In this table, 13 point defects in crystals that contain aluminium appear with their maximum gap near the Fermi level, outward shift of the neighbours and maximum shift of a host atom. None of the numbers were measured. All were calculated with r2SCAN in VASP 6.6.1.

| crystal | crystal structure | defect | max. gap near the Fermi level (eV) | mean outward shift of neighbours (Å) | max. shift of a host atom (Å) |
|---|---|---|---|---|---|
| Al3BAs2P2 | P3m1 | As vacancy (next to 1 Al and 3 B), cell of 31 atoms | 0.52 | 0.76 | 1.070 |
| Al2InBP4 | Cm | Al-on-B antisite, cell of 32 atoms | 0.84 | 0.23 | 0.285 |
| Al2SnPbO6 | R3 | Sn vacancy, cell of 39 atoms | 1.02 | 0.22 | 0.387 |
| AlGaAg2Se4 | I-4 | Ag-on-Ga antisite, cell of 32 atoms | 1.21 | 0.15 | 0.178 |
| GaAlN2 | Cm | Ga-on-Al antisite (site 2 of 3), cell of 36 atoms | 3.40 | 0.05 | 0.059 |
| NaAlI4 | Pnma | Na vacancy, cell of 23 atoms | 4.02 | 0.00 | 0.130 |
| AlGa3In4N8 | P3m1 | N vacancy (site 4 of 8), cell of 47 atoms | 0.67 | −0.05 | 0.214 |
| Li3AlGa2O6 | C2/m | Al-on-Ga antisite, cell of 36 atoms | 5.51 | −0.06 | 0.064 |
| AlGaIn2P4 | P3m1 | Al-on-In antisite (site 1 of 2), cell of 32 atoms | 1.29 | −0.13 | 0.148 |
| AlGa2InO6 | R3 | Al-on-In antisite, cell of 40 atoms | 3.39 | −0.17 | 0.226 |
| Al3In2As5 | R3m | As vacancy (site 1 of 5), cell of 29 atoms | 0.33 | −0.18 | 0.410 |
| Al3Ga2P5 | Cm | P vacancy (site 1 of 5), cell of 29 atoms | 1.08 | −0.19 | 0.210 |
| AlIn2Sb3 | I-4m2 | Al vacancy, cell of 29 atoms | 0.60 | −0.22 | 0.233 |

Of all entries, the As vacancy in Al3BAs2P2 has the largest maximum shift of a host atom (1.070 Å) and the Ga-on-Al antisite in GaAlN2 the smallest (0.059 Å). Crystals with a larger maximum shift of a host atom mostly have a smaller maximum gap near the Fermi level, though not every pair follows this. One exception is the Sn vacancy in Al2SnPbO6: its maximum shift of a host atom is larger than that of the N vacancy in AlGa3In4N8 (0.387 Å against 0.214 Å), yet its maximum gap near the Fermi level is larger, at 1.02 eV against 0.67 eV. The Al-on-In antisite in AlGa2InO6 and the Ag-on-Ga antisite in AlGaAg2Se4 form a further exception. The maximum shift of a host atom of the Al-on-In antisite in AlGa2InO6, 0.226 Å, is larger than the 0.178 Å of the Ag-on-Ga antisite in AlGaAg2Se4, whereas the maximum gap near the Fermi level of the Al-on-In antisite in AlGa2InO6, 3.39 eV, is larger than the 1.21 eV of the Ag-on-Ga antisite in AlGaAg2Se4. Averaged over the 7 crystals that contain gallium, the maximum shift of a host atom is 0.157 Å, against 0.419 Å for the rest.